### Change in volume per atom and distance to the site's neighbours of point defects in crystals that contain tin

Each row of the table belongs to one of 11 point defects in crystals that contain tin and shows its change in volume per atom and distance to the site's neighbours, as VASP calculates them with PBE+D3(BJ).

```
crystal	crystal structure	defect	change in volume (%)	mean distance to neighbours (Å)
Sn4Se7S	P3m1	I-doped, cell of 36 atoms	2.3	3.0792
TiSnS4	P-3m1	Bi-doped, −1.2% biaxial strain in the (0001) plane, cell of 24 atoms	1.5	2.9886
HfSn3Se8	P2/m	Te-doped, cell of 24 atoms	1.4	2.9085
Sn3SeS5	P3m1	5% Sb	1.3	2.9785
SnPbI4	R-3m	Bi-doped, cell of 24 atoms	1.1	3.1860
SiSnS4	P-4m2	As-doped, cell of 24 atoms	0.8	2.3919
Sn2SeS3	P3m1	16.7% P	-0.5	2.6206
HfSnSe4	P-3m1	Cl-doped, cell of 24 atoms	-0.9	2.6800
ZrHf2SnS8	P2/m	Ta-doped, cell of 24 atoms	-2.2	2.4846
GeSn3Se8	P-3m1	Ga-doped, cell of 36 atoms	-2.5	2.6187
SnSeS	C2/m	25% Nb	-2.5	2.5669
```

Crystals with a larger distance to the site's neighbours mostly have a larger change in volume per atom as well. The tendency does not hold for Ga-doped GeSn3Se8 and As-doped SiSnS4. Although Ga-doped GeSn3Se8 has a larger distance to the site's neighbours (2.6187 Å against 2.3919 Å), its change in volume per atom is smaller than that of As-doped SiSnS4 (-2.5 % against 0.8 %). Compare Sn2SeS3 with 16.7% P and Ga-doped GeSn3Se8: the distance to the site's neighbours is 2.6206 Å and 2.6187 Å, nearly equal, while the change in volume per atom is -0.5 % and -2.5 %.